This table gives distance to the site's neighbours and density of states near the Fermi level for 10 point defects in crystals that contain aluminium. None of these values are measured. They come from PBE calculations carried out in VASP 6.6.1.

```
crystal,crystal structure,defect,mean distance to neighbours (Å),DOS within 0.4 eV of the Fermi level (states/eV per atom)
AlCo,CsCl type,6.25% Ru,2.5054,0.4
AlNi,CsCl type,"Mn-doped, cell of 32 atoms",2.5227,0.5
Al2CoNi,P4/mmm,"Zn-doped, cell of 32 atoms",2.5630,0.5
Al5InAs6,P-3m1,"P-doped, cell of 36 atoms",2.5858,0.3
Al2NiCu,Cm,25% Fe,2.6741,0.4
Al5CuWMo,P4/mmm,"Pt-doped, cell of 32 atoms",2.7442,0.3
AlInSbN,R3m,"Te-doped, cell of 28 atoms",2.7474,0.2
Al3Cu2,R-3m,25% Au,2.8309,0.3
Al3Ag,P4/mmm,"16.7% Si, −1% biaxial strain in the (001) plane",2.8602,0.4
SrAl2Si2,P-3m1,"Y-doped, cell of 30 atoms",3.0480,0.2
```

Crystals with a larger distance to the site's neighbours mostly have a lower density of states near the Fermi level, though this is a tendency and not a strict rule. Al3Ag with 16.7% Si and P-doped Al5InAs6 go against this trend. Al3Ag with 16.7% Si has the larger distance to the site's neighbours of the two (2.8602 Å against 2.5858 Å), yet its density of states near the Fermi level (0.4 states/eV per atom) is higher than that of P-doped Al5InAs6 (0.3 states/eV per atom). Another exception is found for Zn-doped Al2CoNi and AlCo with 6.25% Ru. With 2.5630 Å, Zn-doped Al2CoNi has a larger distance to the site's neighbours than AlCo with 6.25% Ru with 2.5054 Å, while the density of states near the Fermi level of Zn-doped Al2CoNi (0.5 states/eV per atom) is higher than that of AlCo with 6.25% Ru (0.4 states/eV per atom).